The distance to the site's neighbours and change in volume per atom shown for these 20 point defects in crystals that contain oxygen are calculated values, obtained with MACE-MPA-0+D3(BJ) in MACE 0.3.16.

\begin{tabular}{lrrrr}
\hline
crystal & crystal structure & defect & mean distance to neighbours (Å) & change in volume (\%) \\
\hline
ZnO & wurtzite & Sn-doped, cell of 36 atoms & 2.20 & 2.434 \\
BaZrO3 & Cmmm & 25\% In, +0.8\% biaxial strain in the (110) plane & 2.17 & 0.662 \\
MgTiO3 & C2/m & N-doped, cell of 30 atoms & 1.94 & 0.790 \\
CuBiSeO & P4/nmm & P-doped, cell of 32 atoms & 2.57 & 4.358 \\
HfSnO4 & I4\_1md & 6.25\% N & 2.08 & 0.617 \\
VCr2AlO6 & R3 & Sn-doped, cell of 40 atoms & 2.07 & 2.958 \\
In2O3 & R-3c & Cd-doped, cell of 30 atoms & 2.32 & 1.158 \\
Li5NbO5 & C2/m & Zn-doped, cell of 33 atoms & 2.11 & 1.023 \\
SbPO4 & P2\_1/m & Ge-doped, cell of 24 atoms & 1.76 & 0.430 \\
ZnSiO3 & R-3 & In-doped, cell of 40 atoms & 2.12 & 4.300 \\
HfCdAs2O8 & I-4m2 & Si-doped, cell of 36 atoms & 1.66 & -1.369 \\
Sr2In2O5 & Ima2 & P-doped, cell of 36 atoms & 2.45 & 2.770 \\
Si2N2O & Cmc2\_1 & C-doped, cell of 30 atoms & 1.77 & 0.647 \\
Na3InP2O8 & C2/m & Ge-doped, cell of 56 atoms & 1.76 & 1.144 \\
MgIn4CdO8 & F-43m & 12.5\% F & 2.40 & 4.688 \\
TiSiO4 & F-43m & 12.5\% Ta & 1.85 & 0.798 \\
AlGaIn2O6 & Cm & Si-doped, cell of 30 atoms & 1.65 & -0.765 \\
NbNO & P2\_1/c & 25\% C & 2.13 & 0.786 \\
YInO3 & R32 & N-doped, cell of 30 atoms & 2.23 & 0.843 \\
Sc2Si2O7 & C2/m & Hf-doped, cell of 33 atoms & 2.09 & -0.248 \\
\hline
\end{tabular}

A larger distance to the site's neighbours generally goes with a larger change in volume per atom here, although individual crystals may not follow it. The rule does not hold for every pair. Hf-doped Sc2Si2O7 has a larger distance to the site's neighbours than Ge-doped Na3InP2O8 (2.09 Å against 1.76 Å), yet a smaller change in volume per atom (-0.248 % against 1.144 %). BaZrO3 with 25% In and Sn-doped VCr2AlO6 break the pattern as well. At 2.17 Å, BaZrO3 with 25% In has the larger distance to the site's neighbours of the two, compared with 2.07 Å for Sn-doped VCr2AlO6, and its change in volume per atom is nevertheless smaller, at 0.662 % against 2.958 %. Similar distances to the site's neighbours, 2.07 Å for Sn-doped VCr2AlO6 and 2.09 Å for Hf-doped Sc2Si2O7, go here with clearly different changes in volume per atom, 2.958 % and -0.248 %.